For 8 crystals that contain barium I calculated the density and volume per atom with LDA, using VASP 6.6.1. The results are in the table. Mean atomic mass is taken from the formula and is not an output of the runs.

| crystal | structure | mean atomic mass (u) | density (g/cm³) | volume per atom (Å³) |
|---|---|---|---|---|
| BaSrI4 | P4/mmm | 122.09 | 4.86 | 41.75 |
| BaPtGe | P2_13 | 135.01 | 8.97 | 24.98 |
| BaTe | zinc blende | 132.47 | 3.93 | 56.02 |
| BaO2 | I4/mmm | 56.44 | 5.92 | 15.84 |
| Ba3Lu | Cu3Au type | 146.74 | 5.58 | 43.63 |
| RbBa3 | Fm-3m | 124.36 | 3.55 | 58.22 |
| BaZnAsF | P4/nmm | 74.16 | 6.09 | 20.22 |
| BaTe | NiAs type | 132.47 | 5.29 | 41.56 |

RbBa3 has the largest volume per atom in the table, 58.22 Å³, and BaO2 has the smallest volume per atom, 15.84 Å³. On the whole, the volume per atom is smaller where the density is higher.

BaPtGe and BaO2 go against this. BaPtGe has the higher density of the two, 8.97 g/cm³ compared with 5.92 g/cm³, but its volume per atom, 24.98 Å³, is larger than the 15.84 Å³ of BaO2. I checked why BaPtGe beats BaO2 in density when it has the larger volume per atom. Mean atomic mass is 135.01 u for BaPtGe and 56.44 u for BaO2, and density is mass over volume per atom, so the heavier atoms settle it.